Here are 11 crystals that contain lithium with their elastic constant C11 and elastic constant C13. None of these numbers were measured. They come from MACE-MPA-0 calculations run in MACE. No calculation went into the mean atomic mass. The formula determines it.

```
crystal     structure  mean atomic mass (u)  C11 (GPa)  C13 (GPa)
Na3LiNb4N8       R-3m                    35        337       40.5
Li2TaPO6           R3                    32        300       98.5
Li2NbSbO6         R-3                    32        253       84.9
Ca2LiInO4      P4/mmm                    33        237       15.1
KLiNb2O6          R3m                    33        186       55.1
CaLi4N2      I4_1/amd                    14        132       30.3
Li4Au2SiSn        R3m                    71        125       32.4
NaLiIn2O2      P4/mmm                    49        111       26.4
Li2SnPb        P4/mmm                    85         56       25.5
BaLiBi          P-6m2                   118         50       13.2
LiTlSnSb2       P-4m2                   115         25       23.2
```

In most cases, the crystal with the higher elastic constant C13 also has the higher elastic constant C11. Not every crystal fits. Li4Au2SiSn has a higher elastic constant C13 than Ca2LiInO4, 32.4 GPa against 15.1 GPa. Yet its elastic constant C11 is lower, 125 GPa against 237 GPa. Whether all of these crystals can be made is a separate question. These calculations do not answer it. Some of the crystals are known only on paper.